Take 8 point defects in crystals that contain sulfur. Their defect formation energy and gap between filled and empty levels were worked out with PBEsol in SIESTA 5.4.2, and that is what the table shows.

```
crystal     crystal structure                                                      defect  defect formation energy (eV)  gap between filled and empty levels (eV)
Cd4Se3S                    Cm                          Se-on-S antisite, cell of 32 atoms                           0.2                                      0.80
Zn3Hg2S5                  R3m           Hg-on-Zn antisite (site 2 of 3), cell of 30 atoms                           0.9                                      0.42
Pb3TeSeS                 P3m1  Se-on-Pb antisite (next to 3 S and 3 Se), cell of 24 atoms                           2.5                                      0.50
GeS2                    I-42d                                Ge vacancy, cell of 29 atoms                           2.3                                      2.16
MgZn2Cd2S5                R3m           Cd-on-Zn antisite (site 1 of 2), cell of 30 atoms                           0.3                                      1.73
GeS                       R3m                            H interstitial, cell of 33 atoms                           1.4                                      0.00
Pb5SeS4                  R-3m                            S interstitial, cell of 31 atoms                           1.5                                      0.41
HfWTe3S                     –                   Te-on-S antisite, sheet, cell of 36 atoms                           1.6                                      0.00
```

Knowing the gap between filled and empty levels of a crystal here doesn't tell you much about its defect formation energy, since the two aren't related in any obvious way. Of all the crystals here, the defect formation energy is highest for the Se-on-Pb antisite in Pb3TeSeS (2.5 eV) and lowest for the Se-on-S antisite in Cd4Se3S (0.2 eV). These are neutral defects, and each energy is for atoms exchanged with the pure elements.